Effective electron mass, band gap, volume per atom and density for a set of crystals of space group Fd-3m that contain oxygen

Below are effective electron mass, band gap, volume per atom and density of 6 crystals of space group Fd-3m that contain oxygen, calculated with PBE using SIESTA.

| crystal | electron mass (mₑ) | band gap (eV) | volume per atom (Å³) | density (g/cm³) |
|---|---|---|---|---|
| TiO2 | 0.93 | 3.3 | 24.52 | 1.80 |
| Y2Ge2O7 | 0.31 | 2.6 | 11.64 | 5.64 |
| Ga2Ge2O7 | 0.14 | 0.6 | 10.19 | 5.87 |
| In2Ge2O7 | 0.14 | 0.7 | 11.21 | 6.55 |
| Lu2Ge2O7 | 0.29 | 2.6 | 11.34 | 8.08 |
| Ta2Pb2O7 | 1.02 | 1.6 | 14.46 | 9.27 |

Crystals with a larger band gap mostly have a larger volume per atom as well. Compare Lu2Ge2O7 with Ta2Pb2O7. Lu2Ge2O7 has the larger band gap, 2.6 eV against 1.6 eV, and still its volume per atom of 11.34 Å³ is smaller than the 14.46 Å³ of Ta2Pb2O7.